Crystals of space group Cmm2 and their calculated band gap, formation energy, mean nearest-neighbour distance and density

The entries in the table are the band gap, formation energy, mean nearest-neighbour distance and density of 7 crystals of space group Cmm2, computed with PBE in GPAW 26.7.0.

```
crystal      band gap (eV)  formation energy (eV/atom)  mean nearest-neighbour distance (Å)  density (g/cm³)
ZrHfTi2S8            0.151                     −1.3107                               2.3992              4.0
ZrHfTi2O8            2.291                     −3.1919                               1.9884              5.8
Si7Ge                0.184                      0.1083                               2.3721              2.5
Zr2HfTiO8            2.539                     −3.2974                               2.0370              6.0
ZnCd3Te2S2           0.508                     −0.5326                               2.5505              5.2
ZrHfTi2Se8           0.000                     −1.0768                               2.5223              5.5
AlIn3Sb2As2          0.000                     −0.1952                               2.6397              5.1
```

Taking the 4 crystals that contain zirconium as one group and the rest as another, the mean band gap comes to 1.245 eV and 0.231 eV. Crystals with a larger band gap tend to have a smaller mean nearest-neighbour distance, although the trend is not without exceptions. ZnCd3Te2S2 and ZrHfTi2S8 show that the rule can fail. The band gap is larger for ZnCd3Te2S2 (0.508 eV) than for ZrHfTi2S8 (0.151 eV), whereas the mean nearest-neighbour distance is larger for ZnCd3Te2S2 (2.5505 Å) than for ZrHfTi2S8 (2.3992 Å).

As is usual for PBE, the calculated band gaps here are likely to be smaller than the measured ones.